**Table of maximum zone-centre phonon frequency without LO shift, elastic constant C11 and Young's modulus for crystals of space group R3m**

This table covers 13 crystals of space group R3m. For each one it gives the maximum zone-centre phonon frequency without LO shift, elastic constant C11 and Young's modulus. We calculated these with PET-MAD-S 1.6, using UPET.

| crystal | max. phonon at Γ, no LO shift (cm⁻¹) | C11 (GPa) | Young's modulus (GPa) |
|---|---|---|---|
| HfVCN | 704.2 | 465.12 | 399.8 |
| TiNb3WC5 | 627.3 | 451.12 | 377.8 |
| ZrHfGeN | 517.6 | 257.43 | 220.1 |
| InBPN | 916.4 | 245.36 | 156.3 |
| Si12Ge3Sn | 491.2 | 150.14 | 121.1 |
| Al4AsP2N | 704.5 | 144.43 | 118.4 |
| Ga5As2P2N | 600.9 | 141.68 | 116.1 |
| MgSnCS | 672.5 | 95.72 | 65.3 |
| Zn5Te4Se | 220.2 | 86.75 | 63.7 |
| In5BiSb3P | 300.8 | 75.79 | 54.8 |
| Mg5Te3Se2 | 321.2 | 63.51 | 39.9 |
| Sr2AgPt | 168.8 | 77.12 | 36.2 |
| Sr2HgPt | 134.6 | 67.96 | 31.0 |

In most cases, a higher Young's modulus goes with a higher maximum zone-centre phonon frequency without LO shift. There may be exceptions. The trend does not hold for TiNb3WC5 and Al4AsP2N. TiNb3WC5 has a Young's modulus of 377.8 GPa and Al4AsP2N one of 118.4 GPa. Still, the maximum zone-centre phonon frequency without LO shift of TiNb3WC5 is lower: 627.3 cm⁻¹ against 704.5 cm⁻¹. The maximum zone-centre phonon frequency without LO shift is highest for InBPN, at 916.4 cm⁻¹. It is lowest for Sr2HgPt, at 134.6 cm⁻¹.